PBEsol calculations in the unnamed code gave the Young's modulus, band gap and volume per atom listed here for 14 crystals of space group C2.

```
crystal,Young's modulus (GPa),band gap (eV),volume per atom (Å³)
Ge3SnSe8,24.6,1.3,27.85
AlPSe2S2,36.3,1.5,23.78
Li2Ga2Se3S,47.5,2.3,22.13
ZnAg2SiSe2S2,54.6,0.7,21.69
ZnCu2SiSe2S2,88.6,0.8,19.05
Al2Ga4P5N,138.6,0.9,18.30
Ga3InB2P6,158.9,0.9,17.46
Si3GeO8,57.0,4.8,14.70
LaYGe2O7,91.0,3.9,14.66
Ge3Sn3N8,148.2,0.6,12.91
Sn3CO8,115.8,1.1,12.38
Nb6SiC2O3,366.4,0.0,11.94
Ge2CO6,101.2,3.7,11.13
Si2CO6,149.7,6.2,10.32
```

Where the volume per atom is larger, the Young's modulus tends to be lower. Ga3InB2P6 goes against this: its volume per atom is larger than that of Ge2CO6 (17.46 Å³ against 11.13 Å³), yet its Young's modulus is higher (158.9 GPa against 101.2 GPa).

Averaged over the 4 crystals that contain carbon, the Young's modulus is 183.3 GPa, against 84.5 GPa for the remainder. At the extremes of Young's modulus stand Nb6SiC2O3 with 366.4 GPa and Ge3SnSe8 with 24.6 GPa. Whether every crystal here can be made is not shown by such calculations, and some exist only on paper.